### Calculated substitution energy, distance to the site's neighbours and change in volume per atom of point defects in crystals that contain nickel

Here you find 9 point defects in crystals that contain nickel with their substitution energy, distance to the site's neighbours and change in volume per atom, each calculated with PET-OMat-S in UPET 0.3.1.

| crystal | crystal structure | defect | substitution energy (eV) | mean distance to neighbours (Å) | change in volume (%) |
|---|---|---|---|---|---|
| MnNi3 | Cu3Au type | Ti-doped, cell of 32 atoms | -1.142 | 2.53 | 0.54 |
| AlCo2Ni | I4/mmm | Cu-doped, cell of 32 atoms | 0.462 | 2.54 | 0.37 |
| AlNiCuRu | F-43m | Fe-doped, cell of 32 atoms | -0.236 | 2.54 | 0.19 |
| NbAlNi2 | Heusler | Mn-doped, cell of 32 atoms | 0.456 | 2.56 | -1.11 |
| ZnAl4Ni | I422 | Mn-doped, cell of 24 atoms | 0.866 | 2.56 | 0.73 |
| Co3Ni3Pt2 | Pmmm | Mn-doped, cell of 32 atoms | -0.538 | 2.61 | 0.59 |
| NiPtSi | P-62m | In-doped, cell of 27 atoms | 1.260 | 2.73 | 2.46 |
| NiS | rock salt | Bi-doped, cell of 28 atoms | 0.489 | 2.81 | 6.59 |
| Al5NiCu | R3m | In-doped, cell of 28 atoms | 0.911 | 2.91 | 2.95 |

Sort the table by distance to the site's neighbours, and the substitution energy mostly increases along with it. Mn-doped Co3Ni3Pt2 does not fit this tendency: its distance to the site's neighbours is larger than that of Cu-doped AlCo2Ni (2.61 Å against 2.54 Å), yet its substitution energy is lower, -0.538 eV against 0.462 eV. In-doped NiPtSi has the highest substitution energy in the table, 1.260 eV, and Ti-doped MnNi3 has the lowest, -1.142 eV.